Calculated formation energy and density of states near the Fermi level for crystals that contain oxygen

What you see in the table are the formation energy and density of states near the Fermi level of 12 crystals that contain oxygen, calculated with r2SCAN using the unnamed code.

```
crystal    structure  formation energy (eV/atom)  DOS within 0.2 eV of the Fermi level (states/eV per atom)
VSnO2           R-3m                     -1.8754                                                      0.319
Ba2VInO6      P4/mmm                     -2.6101                                                      0.078
SrCu2O3         Cmmm                     -1.5083                                                      0.304
Lu2Y2O        P4/mmm                     -1.1672                                                      1.099
NbVCO           P3m1                     -1.2903                                                      0.310
BaTa3O6          R3m                     -2.3725                                                      0.317
SrReTeO6        P312                     -1.8185                                                      0.402
Ba2NbFeO6     P4/mmm                     -2.8155                                                      0.141
V4C3O           Cmmm                     -0.9740                                                      0.457
Sr3ZnO         Pm-3m                     -1.1922                                                      0.869
BaNb3O6          R3m                     -2.3855                                                      0.316
VIrO4           Cmmm                     -1.7593                                                      0.507
```

In general, a higher formation energy comes with a higher density of states near the Fermi level in this table, with some exceptions. One pair that breaks the pattern is SrCu2O3 and VSnO2. The formation energy of SrCu2O3 is -1.5083 eV/atom and that of VSnO2 is -1.8754 eV/atom, yet the density of states near the Fermi level of SrCu2O3, 0.304 states/eV per atom, is lower than the 0.319 states/eV per atom of VSnO2. Averaged over the 4 crystals that contain barium, the formation energy is -2.5459 eV/atom. Over the remaining crystals it is -1.4482 eV/atom.